The values of distance to the site's neighbours and change in volume per atom in the table come from CHGNet 0.3.0 calculations in the chgnet package on 13 point defects in crystals that contain zirconium.

| crystal | crystal structure | defect | mean distance to neighbours (Å) | change in volume (%) |
|---|---|---|---|---|
| ZrSn3O8 | Immm | Si-doped, cell of 24 atoms | 1.875 | -4.79 |
| BaSrZrTiO6 | F-43m | Fe-doped, cell of 40 atoms | 2.072 | -1.78 |
| ZrSi | Pnma | 12.5% Nb, −0.75% biaxial strain in the (010) plane | 2.732 | -1.57 |
| BaZrO3 | Cmmm | 16.7% Nb, +1.2% biaxial strain in the (110) plane | 2.063 | -0.79 |
| MgZrCu2C2 | P4/mmm | 12.5% N | 1.956 | -0.68 |
| Zr2HfN3 | P-3m1 | 8.33% O | 2.330 | -0.52 |
| ZrN | rock salt | H-doped, cell of 32 atoms | 2.325 | -0.26 |
| ZrTiSi4 | P2_1/m | Sc-doped, cell of 24 atoms | 2.834 | -0.12 |
| Zr2HfTiO8 | C222 | 4.17% N | 2.063 | 0.30 |
| ZrMnF6 | Fm-3m | Nb-doped, cell of 32 atoms | 1.953 | 0.35 |
| ZrHfO4 | P2_1/m | 6.25% F | 2.176 | 0.58 |
| Zr3N2O3 | Cmc2_1 | 12.5% C | 2.220 | 0.63 |
| ZrHf3O8 | P-4m2 | 16.7% Bi | 2.225 | 4.14 |

The distance to the site's neighbours reaches its maximum for Sc-doped ZrTiSi4 (2.834 Å) and its minimum for Si-doped ZrSn3O8 (1.875 Å). The change in volume per atom does not follow the distance to the site's neighbours in any clear way here. The mean distance to the site's neighbours reaches 2.099 Å among the 7 crystals that contain oxygen and 2.355 Å among the rest.